## Minimum direct gaps: results for crystals of space group P4/mmm that contain oxygen

Calculations with r2SCAN in Quantum ESPRESSO gave minimum direct gaps for 16 crystals of space group P4/mmm that contain oxygen, as tabulated below. All structures had been relaxed with PBEsol before these calculations. The mean atomic mass column is derived from the formula and was not calculated.

| crystal | minimum direct gap (eV) | mean atomic mass (u) |
|---|---|---|
| ScTa2AgO7 | 2.01 | 56.97 |
| KLaTi2O6 | 2.63 | 36.97 |
| Ba2ZrTiO6 | 2.53 | 50.97 |
| BaSrZr2O6 | 4.15 | 50.34 |
| SrNb2O6 | 2.59 | 41.05 |
| Ba2HfTiO6 | 2.92 | 59.70 |
| LiLaTi2O6 | 2.80 | 33.76 |
| Rb4KNaAu2O2 | 0.66 | 82.99 |
| BaSrTi2O6 | 2.61 | 41.67 |
| Mg2HfTiO6 | 1.74 | 37.10 |
| BaCaZr2O6 | 3.94 | 45.59 |
| Rb2Hf2O5 | 2.21 | 67.55 |
| BaSrHf2O6 | 4.12 | 67.79 |
| BaHfSO2 | 2.61 | 75.98 |
| LaTa2AgO7 | 2.24 | 65.52 |
| BaCaTi2O6 | 2.62 | 36.91 |

Minimum direct gap is largest for BaSrZr2O6 (4.15 eV) and smallest for Rb4KNaAu2O2 (0.66 eV). No clear link between mean atomic mass and minimum direct gap appears in these data. Down the group, minimum direct gap does not change in one direction: BaSrTi2O6 2.61 eV, BaSrZr2O6 4.15 eV, BaSrHf2O6 4.12 eV.